In this exercise we work with 12 point defects in crystals that contain tin, whose change in volume per atom and distance to the site's neighbours were computed at the MACE-MPA-0+D3(BJ) level in MACE.

| crystal | crystal structure | defect | change in volume (%) | mean distance to neighbours (Å) |
|---|---|---|---|---|
| Sn3Se2S4 | P-3m1 | 25% I | 1.211 | 3.0365 |
| PtSnSeS3 | P3m1 | I-doped, −0.8% biaxial strain in the (0001) plane, cell of 24 atoms | 2.415 | 3.0229 |
| Hf2SnSe3S3 | P3m1 | Pb-doped, cell of 36 atoms | 0.585 | 2.6765 |
| CdSnAs2 | I-42d | 12.5% In | 0.197 | 2.6609 |
| TiSn3Se4S4 | P3m1 | Sc-doped, cell of 48 atoms | -1.673 | 2.6285 |
| ZrHfSnSe6 | P3m1 | Ta-doped, cell of 36 atoms | -0.978 | 2.6186 |
| TiSnS4 | P-3m1 | Sb-doped, cell of 24 atoms | 3.162 | 2.5991 |
| SnO2 | P4_2/mnm | Cl-doped, cell of 24 atoms | 5.505 | 2.4595 |
| SiSnS4 | P-4m2 | Br-doped, cell of 24 atoms | 2.507 | 2.4539 |
| SnC | zinc blende | 12.5% B | 0.759 | 2.1825 |
| HfSnO4 | Cmmm | Ta-doped, −0.8% biaxial strain in the (010) plane, cell of 24 atoms | -0.519 | 1.9969 |
| HfSn3O8 | Pmmm | V-doped, cell of 24 atoms | -2.033 | 1.9854 |

For this set, knowing distance to the site's neighbours tells us little about change in volume per atom. Among the crystals, 4 contain hafnium. Their mean change in volume per atom is -0.736 %, while that of the others is 1.760 %.